We calculated the density of states near the Fermi level, distance to the site's neighbours and change in volume per atom for 6 point defects in crystals that contain nickel and collected the results in the table below. The method was PBE, and the program was VASP.

| crystal | crystal structure | defect | DOS within 0.4 eV of the Fermi level (states/eV per atom) | mean distance to neighbours (Å) | change in volume (%) |
|---|---|---|---|---|---|
| La7Ni3 | P6_3mc | 16.7% Pd | 1.193 | 3.028 | 1.40 |
| In6Ni5Ag | Pmmm | 16.7% Cd | 0.578 | 2.734 | 0.03 |
| Al2NiRu | P4mm | 8.33% Sn | 0.431 | 2.796 | 2.33 |
| NiPd2IrGe2 | P4/nmm | 25% In | 0.370 | 2.702 | 4.54 |
| NiAgO2 | R-3m | 25% Ge | 0.333 | 1.939 | 2.30 |
| CoNiSi4 | R-3m | 4.17% Al | 0.232 | 2.388 | 0.47 |

Looking down the change in volume per atom column, we found the largest value for NiPd2IrGe2 with 25% In (4.54 %) and the smallest for In6Ni5Ag with 16.7% Cd (0.03 %). We also compared the density of states near the Fermi level with the change in volume per atom, but in this table the two showed no clear relation.